In this section we turn to 15 bismuth-doped crystals that contain sulfur, whose substitution energy and distance to the site's neighbours were calculated with MACE-MPA-0 using MACE and are set out in the table below.

| crystal | crystal structure | defect | substitution energy (eV) | mean distance to neighbours (Å) |
|---|---|---|---|---|
| HfSnS4 | Imma | Bi-doped, cell of 24 atoms | 4.47 | 2.7815 |
| ZnS | P6_3mc | Bi-doped, cell of 32 atoms | 2.50 | 2.6938 |
| Mg2TeS | Cm | Bi-doped, +2.4% biaxial strain in the (11-20) plane, cell of 32 atoms | 2.38 | 2.8041 |
| Zn3Cd8HgSe10S2 | P1 | Bi-doped, cell of 24 atoms | 1.87 | 2.7442 |
| Hf3Te2Se2S2 | – | Bi-doped, sheet, cell of 27 atoms | 1.57 | 3.0747 |
| Lu2CdS4 | spinel | Bi-doped, cell of 28 atoms | 1.48 | 2.6927 |
| SiSeS | – | Bi-doped, sheet, cell of 36 atoms | 1.41 | 2.8562 |
| Sn4Se7S | – | Bi-doped, sheet, cell of 36 atoms | 1.32 | 3.0107 |
| SnPbTeS | R3m | Bi-doped, cell of 28 atoms | 1.18 | 3.2472 |
| Ga2TeS2 | I4_1md | Bi-doped, cell of 40 atoms | 0.99 | 2.7543 |
| SbS2 | – | Bi-doped, sheet, cell of 30 atoms | 0.92 | 2.9353 |
| HfSn3S8 | R-3m | Bi-doped, cell of 24 atoms | 0.89 | 2.7733 |
| PdPtS2 | Pmm2 | Bi-doped, cell of 32 atoms | 0.87 | 2.7296 |
| CdHgTeS | P2 | Bi-doped, cell of 24 atoms | 0.67 | 2.9580 |
| Sn4Se3S5 | R3m | Bi-doped, cell of 24 atoms | 0.62 | 2.9047 |

The distances to the site's neighbours range from 2.6927 Å for Bi-doped Lu2CdS4 up to 3.2472 Å for Bi-doped SnPbTeS. In this table the substitution energy does not follow the distance to the site's neighbours in any evident manner. Although the distance to the site's neighbours of Bi-doped HfSnS4 (2.7815 Å) is close to that of Bi-doped HfSn3S8 (2.7733 Å), the two are clearly apart in substitution energy, with 4.47 eV against 0.89 eV. All defects are taken to be neutral, with energies given for the exchange of atoms with the pure elements.